The table lists the mean nearest-neighbour distance, Fermi velocity and density of 7 crystals that contain copper, calculated with PBEsol in SIESTA. The column of mean atomic mass is derived from the formula alone.

```
crystal,structure,mean nearest-neighbour distance (Å),mean Fermi velocity (×10⁵ m/s),mean atomic mass (u),density (g/cm³)
NbCu,NiAs type,2.457,2.79,78.2,8.138
CuPd,CsCl type,2.560,3.22,85.0,10.922
ZnCuS2,P-4m2,2.265,3.45,48.3,4.391
NiCuPdSb,Pmmm,2.667,4.39,87.6,10.192
CuO,rock salt,2.088,4.78,39.8,7.250
NbAlCuAg,P4mm,2.632,6.47,72.8,8.085
LiZnCu2,Heusler,2.491,11.26,49.9,6.960
```

Crystals with a higher density mostly have a higher mean atomic mass as well. CuPd and NiCuPdSb go against this. CuPd has the higher density (10.922 g/cm³ against 10.192 g/cm³), yet its mean atomic mass is lower: 85.0 u against 87.6 u. NiCuPdSb has the heavier atoms but is still the less dense of the two. The reason is that its atoms take up more room: 14.27 Å³ per atom against 12.92 Å³ for CuPd. Density is the mean atomic mass divided by the volume per atom, so the larger volume outweighs the heavier atoms. The density is highest for CuPd (10.922 g/cm³) and lowest for ZnCuS2 (4.391 g/cm³).